## Computed formation energy and mean nearest-neighbour distance of crystals of four elements

The table lists 6 crystals of four elements together with their formation energy and mean nearest-neighbour distance, calculated with PBE in VASP 6.6.1. The mean atomic mass given in the table is not a result of the calculations but follows directly from the chemical formula.

```
crystal             mean atomic mass (u)  formation energy (eV/atom)  mean nearest-neighbour distance (Å)
NaLaTi2O6 (Cmmm)                    35.4                       -3.05                                2.087
NbAlPb2O6 (P4/mmm)                  63.0                       -2.15                                2.107
Y2GaInSe6 (P-3m1)                   83.6                       -0.89                                2.794
CdSnTeSe (P3m1)                    109.4                       -0.36                                2.813
HgSnTeSe (Ima2)                    131.5                       -0.11                                2.867
SiGe4SnN8 (R3m)                     39.2                        0.03                                1.918
```

Of all crystals listed, HgSnTeSe has the largest mean nearest-neighbour distance (2.867 Å) and SiGe4SnN8 the smallest (1.918 Å). The mean nearest-neighbour distance and the mean atomic mass tend to rise together across the table. A counterexample is provided by NaLaTi2O6 and SiGe4SnN8. The mean nearest-neighbour distance is 2.087 Å for NaLaTi2O6 and 1.918 Å for SiGe4SnN8, so that of NaLaTi2O6 is larger. The mean atomic mass is 35.4 u for NaLaTi2O6 and 39.2 u for SiGe4SnN8, so that of NaLaTi2O6 is lower.